Calculations with PBEsol in VASP supply the density of states near the Fermi level and mean nearest-neighbour distance of the 10 films that contain silver shown below.

| crystal | crystal structure | film | DOS within 0.2 eV of the Fermi level (states/eV per atom) | mean nearest-neighbour distance (Å) |
|---|---|---|---|---|
| Zr2Ag(001) | I4/mmm | 17.9 Å | 1.1 | 2.967 |
| ScAlCdAg(110) | F-43m | 7.0 Å | 0.6 | 2.823 |
| Ag3Au(10-10) | – | 10 Å, Au at the surface | 0.3 | 2.807 |
| ZnAg3(111) | Cu3Au type | 9.2 Å | 0.4 | 2.804 |
| MgAgSb(110) | half-Heusler | 11.4 Å | 0.2 | 2.752 |
| Ag2Pd(100) | C2/m | 4.6 Å | 0.4 | 2.738 |
| TiAl5AgW2(010) | Fmm2 | 13.5 Å | 0.7 | 2.617 |
| CoCuAg2(100) | Ama2 | 6.5 Å | 1.1 | 2.517 |
| Al2CoAg(110) | – | 8 Å, Al at the surface | 0.5 | 2.490 |
| NiCu2Ag(100) | I-4m2 | 3.7 Å | 0.6 | 2.461 |

The values of the mean nearest-neighbour distance and those of the density of states near the Fermi level vary independently of one another, as far as this table shows.